Below are the effective hole mass, mean nearest-neighbour distance and minimum direct gap of 9 crystals that contain nitrogen. All values were calculated at the PBE level with VASP.

```
crystal     structure  hole mass (mₑ)  mean nearest-neighbour distance (Å)  minimum direct gap (eV)
YAlInN3          I4mm             0.3                               2.1000                      0.9
Y3Al2InN6        P3m1             0.5                               2.0652                      1.2
YAl7N8           P3m1             1.1                               1.9263                      2.7
ScGaIn2N4        P3m1             0.7                               2.0760                      0.8
AlB5N6           P31m             0.7                               1.5962                      5.2
Si5GeN8            Cc             1.5                               1.7473                      4.2
Cs2Zn3SeN2     P6/mmm             0.6                               2.4938                      0.3
Sc5InN6            Cm             0.4                               2.1538                      1.8
NaAlSi2N4         I-4             2.5                               1.8399                      3.5
```

Of the crystals listed, AlB5N6 has the largest minimum direct gap, at 5.2 eV, while Cs2Zn3SeN2 has the smallest, at 0.3 eV. On the whole, the minimum direct gap runs against the mean nearest-neighbour distance: where the mean nearest-neighbour distance is larger, the minimum direct gap is usually smaller. One departure from the trend: Sc5InN6 has a larger mean nearest-neighbour distance than ScGaIn2N4 (2.1538 Å versus 2.0760 Å), while its minimum direct gap is larger (1.8 eV versus 0.8 eV). A mean minimum direct gap of 1.2 eV is found for the 4 crystals that contain indium, compared with 3.2 eV for the remainder.